For 12 crystals of space group Imm2 that contain phosphorus, the table gives maximum zone-centre phonon frequency without LO shift and shear modulus. The values come from PET-MAD-S 1.6 calculations run in UPET. These results say nothing about whether every crystal here can be made. Some are known only on paper.

\begin{tabular}{lrr}
\hline
crystal & max. phonon at Γ, no LO shift (cm⁻¹) & shear modulus (GPa) \\
\hline
Ta2AsP & 372 & 105.09 \\
In3As2P & 305 & 25.72 \\
Al2GaSb2P & 412 & 33.21 \\
In3SbAsP & 288 & 25.24 \\
GaB2P3 & 728 & 101.71 \\
In3AsP2 & 319 & 27.79 \\
Al3SbAsP & 401 & 36.80 \\
Ga3SbAsP & 335 & 39.84 \\
In3AsPN & 418 & 33.57 \\
AlGaInP3 & 428 & 41.43 \\
Al5As3P2 & 434 & 42.87 \\
Al2Ga3Sb3P2 & 420 & 35.54 \\
\hline
\end{tabular}

Crystals with a higher shear modulus mostly have a higher maximum zone-centre phonon frequency without LO shift as well. The trend does not hold for Ta2AsP and Al2Ga3Sb3P2. Although the shear modulus of Ta2AsP is higher (105.09 GPa versus 35.54 GPa), its maximum zone-centre phonon frequency without LO shift is lower (372 cm⁻¹ versus 420 cm⁻¹). Al3SbAsP 36.80 GPa, Ga3SbAsP 39.84 GPa, In3SbAsP 25.24 GPa: one element steps down its group, yet the shear modulus does not move steadily either way. The 5 crystals that contain indium have a mean shear modulus of 30.75 GPa, the others one of 56.44 GPa.